**Calculated densities of states near the Fermi level of crystals of space group Pm**

We calculated the densities of states near the Fermi level for 10 crystals of space group Pm using r2SCAN in VASP 6.6.1, and the results are gathered in the table. Be aware that the structures were not relaxed with the same method. The relaxation was done earlier with PBE. Keep in mind that the mean atomic mass is simply worked out from the formula and is not an output of the calculations.

<table>
<tr><th>crystal</th><th>mean atomic mass (u)</th><th>DOS within 0.2 eV of the Fermi level (states/eV per atom)</th></tr>
<tr><td>PdPt5SiGe2</td><td>139.46</td><td>0.22</td></tr>
<tr><td>HfCo2NiSi4</td><td>58.42</td><td>0.43</td></tr>
<tr><td>CrCoNi2B4</td><td>33.94</td><td>0.48</td></tr>
<tr><td>Co2Ni2PtSi3</td><td>64.32</td><td>0.52</td></tr>
<tr><td>NiAg2Sn</td><td>98.29</td><td>0.37</td></tr>
<tr><td>Zr2Ni2Si3Ge</td><td>57.09</td><td>0.53</td></tr>
<tr><td>Ni2Pt2Si3Ge</td><td>83.05</td><td>0.24</td></tr>
<tr><td>Zr2TiWSi4</td><td>65.81</td><td>0.51</td></tr>
<tr><td>Fe3OsB4</td><td>50.13</td><td>0.53</td></tr>
<tr><td>Pt4Si3Ge</td><td>117.15</td><td>0.23</td></tr>
</table>

Looking down the table, you will see that a lower density of states near the Fermi level mostly comes with a higher mean atomic mass, although not in every case. A case that breaks the pattern is Co2Ni2PtSi3. Its mean atomic mass of 64.32 u is higher than the 33.94 u of CrCoNi2B4, and yet its density of states near the Fermi level, at 0.52 states/eV per atom, is higher than the 0.48 states/eV per atom of CrCoNi2B4. If you separate out the 4 crystals that contain platinum, their mean density of states near the Fermi level comes to 0.30 states/eV per atom. The remaining crystals have a mean of 0.47 states/eV per atom.